## Crystals of two elements, calculated shear modulus and Poisson's ratio

Entries: 12 crystals of two elements. For each, shear modulus and Poisson's ratio as calculated with PET-MAD-S 1.6 (UPET).

```json
[
  {"crystal": "MgH2", "structure": "rutile", "shear modulus (GPa)": 35, "Poisson's ratio": 0.221},
  {"crystal": "LuMg", "structure": "CsCl type", "shear modulus (GPa)": 30, "Poisson's ratio": 0.229},
  {"crystal": "Si3Ge", "structure": "P3m1", "shear modulus (GPa)": 53, "Poisson's ratio": 0.238},
  {"crystal": "YN", "structure": "NiAs type", "shear modulus (GPa)": 89, "Poisson's ratio": 0.248},
  {"crystal": "Th3Y", "structure": "Cu3Au type", "shear modulus (GPa)": 23, "Poisson's ratio": 0.254},
  {"crystal": "VMo3", "structure": "Immm", "shear modulus (GPa)": 92, "Poisson's ratio": 0.287},
  {"crystal": "Al3Ir", "structure": "Cu3Au type", "shear modulus (GPa)": 61, "Poisson's ratio": 0.316},
  {"crystal": "CdO", "structure": "rock salt", "shear modulus (GPa)": 55, "Poisson's ratio": 0.335},
  {"crystal": "ThSc3", "structure": "Cu3Au type", "shear modulus (GPa)": 21, "Poisson's ratio": 0.337},
  {"crystal": "InRh", "structure": "CsCl type", "shear modulus (GPa)": 50, "Poisson's ratio": 0.342},
  {"crystal": "ReGe2", "structure": "I4/mmm", "shear modulus (GPa)": 48, "Poisson's ratio": 0.347},
  {"crystal": "LiAg", "structure": "CsCl type", "shear modulus (GPa)": 13, "Poisson's ratio": 0.356}
]
```

Of all entries, LiAg has the highest Poisson's ratio and MgH2 the lowest (0.356 and 0.221). Checked shear modulus against Poisson's ratio: no clear connection in these data.